### Crystals of three elements compared by band gap, formation energy and effective hole mass

For 16 crystals of three elements, the band gap, formation energy and effective hole mass were calculated with PBE in CP2K 2026.2, and the results are collected below.

\begin{tabular}{lrrrr}
\hline
crystal & structure & band gap (eV) & formation energy (eV/atom) & hole mass (mₑ) \\
\hline
TaNbN2 & Pc & 0.5 & -1.2272 & 0.18 \\
TaNbSe5 & Pmn2\_1 & 0.6 & -0.4749 & 0.59 \\
Pb6TeSe5 & P3m1 & 0.8 & -0.4583 & 0.30 \\
CaZn5O6 & P-4m2 & 1.0 & -1.6080 & 1.70 \\
ZnGe2O5 & Cmcm & 1.0 & -1.4163 & 1.33 \\
Al2SbAs & C222 & 1.2 & -0.3299 & 0.20 \\
Zn4SnS6 & Cc & 1.3 & -0.5423 & 0.50 \\
ScAlAs2 & R3m & 1.3 & -0.6281 & 0.46 \\
TiCd2O4 & Pbam & 1.4 & -1.8572 & 1.18 \\
Hf3Ge3N8 & P-6 & 1.4 & -0.7451 & 1.31 \\
Al7As3P4 & R3m & 1.5 & -0.5958 & 0.31 \\
Al3As2P & Cc & 1.5 & -0.5297 & 0.27 \\
ScNbO4 & I-4m2 & 2.0 & -3.0341 & 1.90 \\
Ga3AlN4 & Pm & 2.2 & -0.6897 & 0.54 \\
CaPbF4 & P4/mmm & 4.4 & -3.1233 & 2.43 \\
Li4Br3Cl & Pm-3m & 5.1 & -1.6675 & 1.17 \\
\hline
\end{tabular}

- On the whole, the formation energy is lower where the effective hole mass is larger, although the rule is not strict.
- Not every pair fits, however. Compared with TaNbN2, TaNbSe5 has the larger effective hole mass, 0.59 mₑ against 0.18 mₑ, and still its formation energy of −0.4749 eV/atom is higher than the −1.2272 eV/atom of TaNbN2.
- The 4 crystals that contain oxygen have a mean effective hole mass of 1.53 mₑ, against 0.69 mₑ for the others.
- Among these crystals, TaNbN2 has the smallest effective hole mass, 0.18 mₑ, and CaPbF4 the largest, 2.43 mₑ.